The values below are calculated, not measured. They give the densities of 17 crystals of space group Cmcm, from r2SCAN runs in VASP 6.6.1. Note one point about the mean atomic mass. It is taken from the formula, not calculated.

```
crystal   density (g/cm³)  mean atomic mass (u)
Cu                   9.14                  63.5
PbSbBrO2             7.28                  88.2
ZrSi2                4.87                  49.1
Ge                   6.46                  72.6
Ga                   6.38                  69.7
YAu                  9.98                 142.9
GaP                  4.53                  50.3
PbS                  7.45                 119.6
KB3H8                1.14                   6.6
Ca                   1.53                  40.1
Rb                   1.53                  85.5
Na                   1.01                  23.0
AgCl                 5.83                  71.7
SrSi                 3.47                  57.9
K                    0.84                  39.1
Au                  20.08                 197.0
Al                   2.69                  27.0
```

The table shows a trend. When the mean atomic mass is higher, the density is mostly higher too. Compare Rb and ZrSi2: mean atomic mass 85.5 u and 49.1 u, density 1.53 g/cm³ and 4.87 g/cm³. Here the crystal with the higher mean atomic mass has the lower density, against the trend.

Rb is less dense than ZrSi2 because its atoms take up more room. The volume per atom is 92.8 Å³ for Rb and 16.8 Å³ for ZrSi2. This is enough to outweigh the heavier atoms of Rb, since density is mass per atom over volume per atom. Ge and Cu also break the trend. The mean atomic mass of Ge is higher, at 72.6 u against 63.5 u. But the density of Ge is lower, at 6.46 g/cm³ against 9.14 g/cm³. Density equals mean atomic mass divided by volume per atom. For Ge the mean atomic mass is larger than for Cu. But the volume per atom is larger too, 18.7 Å³ against 11.6 Å³. The volume wins, and Ge is less dense.